## Crystals that contain chromium: calculated mean nearest-neighbour distances

We calculated the mean nearest-neighbour distances of 9 crystals that contain chromium with PBEsol in the unnamed code, and the table collects the results. The mean atomic mass is not a result of the calculations. It follows from the formula.

| crystal | mean nearest-neighbour distance (Å) | mean atomic mass (u) |
|---|---|---|
| Cr2Pd3Pt5 (Pm) | 2.6998 | 140 |
| Cr2CoSe4 (C2/m) | 2.4376 | 68 |
| ZrCr2 (P6_3/mmc) | 2.6038 | 65 |
| CrCo2Ge (Heusler) | 2.4505 | 61 |
| CrNi4 (I4/m) | 2.4324 | 57 |
| KEuHfCrO6 (F-43m) | 2.0641 | 52 |
| CrAlWN3 (R32) | 2.0533 | 51 |
| CrIn2TeO8 (Cmmm) | 1.9446 | 45 |
| ZrCrCN (P4/mmm) | 2.1811 | 42 |

Comparing any two crystals, the one with the larger mean nearest-neighbour distance usually has the higher mean atomic mass too. ZrCrCN and CrAlWN3 go against this tendency: ZrCrCN has the larger mean nearest-neighbour distance (2.1811 Å against 2.0533 Å), yet its mean atomic mass, 42 u, is lower than that of CrAlWN3, 51 u. Cr2Pd3Pt5 has the largest mean nearest-neighbour distance in the table, 2.6998 Å, and CrIn2TeO8 the smallest, 1.9446 Å.